Density and mean nearest-neighbour distance for crystals of space group P-4

Calculated values of density and mean nearest-neighbour distance for 13 crystals of space group P-4 follow. Method: MACE-MPA-0. Program: MACE. Mean atomic mass: from the formula, not computed.

```
crystal         mean atomic mass (u)  density (g/cm³)  mean nearest-neighbour distance (Å)
Pd8SbI                         110.0             10.3                                2.597
Pd8PI                          100.9             10.1                                2.400
ZnSnAsP                         72.5              4.9                                2.476
Ba2Ca2Hf3TiO12                  56.5              6.9                                2.161
Ga3In5N8                        56.0              6.5                                2.043
MgGeAsP                         50.7              3.5                                2.443
SrCa3Hf2Sn2O12                  49.7              6.2                                2.155
SrCa3Ti2Pb2O12                  45.5              5.7                                2.097
Ba2Ca2HfTi3O12                  43.4              5.6                                2.118
La2Y2Sc3AlO12                   40.5              5.4                                2.077
HfSi3O8                         32.6              3.0                                1.658
Si3GeO8                         23.7              2.5                                1.641
TiSi3O8                         21.7              2.1                                1.645
```

Si3GeO8 sits at the bottom in mean nearest-neighbour distance with 1.641 Å. Pd8SbI sits at the top with 2.597 Å. In most cases, the mean atomic mass is higher where the mean nearest-neighbour distance is larger. Ba2Ca2HfTi3O12 has a larger mean nearest-neighbour distance than Ga3In5N8 (2.118 Å against 2.043 Å). Its mean atomic mass is nevertheless lower: 43.4 u against 56.0 u.